### Calculated maximum atomic spin moment and density of states near the Fermi level of point defects in crystals that contain cobalt

Calculations with PBEsol in VASP 6.6.1 give the maximum atomic spin moment and density of states near the Fermi level of 8 point defects in crystals that contain cobalt, collected in the table. Before the calculations, each crystal structure was relaxed with PBE.

\begin{tabular}{lrrrr}
\hline
crystal & crystal structure & defect & max. spin moment of an atom (μB) & DOS within 0.4 eV of the Fermi level (states/eV per atom) \\
\hline
Zr2FeCo3 & R-3m & 25\% Na & 2.2 & 1.105 \\
AlCo2Ni & I4/mmm & 20\% Cd & 1.4 & 1.189 \\
TiAlCoPt & Pmmm & 25\% Sc & 0.8 & 0.706 \\
Mn3Co3Pt2 & P4mm & 25\% Au & 3.5 & 1.081 \\
CaCo2As2 & I4/mmm & 25\% Ge & 0.5 & 0.687 \\
ScTiCo4 & F-43m & Ti vacancy, cell of 23 atoms & 1.1 & 1.318 \\
Mn2CoCuSb2 & R3m & Mn vacancy (4-fold site), cell of 23 atoms & 3.6 & 0.449 \\
Co2NiSi6 & P-3m1 & 25\% Mn & 1.3 & 0.335 \\
\hline
\end{tabular}

The Ti vacancy in ScTiCo4 has the highest density of states near the Fermi level in the table at 1.318 states/eV per atom, while Co2NiSi6 with 25% Mn has the lowest at 0.335 states/eV per atom. The density of states near the Fermi level varies without a discernible dependence on the maximum atomic spin moment.